Table of formation energies for crystals that contain cadmium

The table below gives the formation energies of 10 crystals that contain cadmium, as calculated with PBEsol in VASP. No calculation was needed for the mean atomic mass, since it follows from the formula. Some of the crystals here exist only on paper, and calculations of this kind cannot show whether all of them can be made.

```
crystal      structure  formation energy (eV/atom)  mean atomic mass (u)
CdSi4             Fmmm                      0.2871                 44.95
MnCdTe2         Pmn2_1                     -0.1296                105.64
CdSnS2             R3m                     -0.3595                 73.81
BeCd5Se6         P-3m1                     -0.4038                 87.07
Cd6TeSe2S3        P2/m                     -0.4263                 88.02
Ca3Cd2Hg         P-3m1                     -0.4471                 90.94
Be3CdTe2Se2         Pm                     -0.4766                 69.07
Cd5TeSe2S2         R3m                     -0.5223                 91.17
Cd2CuO3           Immm                     -0.8419                 56.06
Cs2HfCdBr6       P-3m1                     -1.4314                103.61
```

The formation energy ranges from -1.4314 eV/atom for Cs2HfCdBr6 to 0.2871 eV/atom for CdSi4. Within this table, the mean atomic mass gives no clear indication of the formation energy. MnCdTe2 and Cs2HfCdBr6 have nearly the same mean atomic mass (105.64 u and 103.61 u), but clearly different formation energies: -0.1296 eV/atom and -1.4314 eV/atom.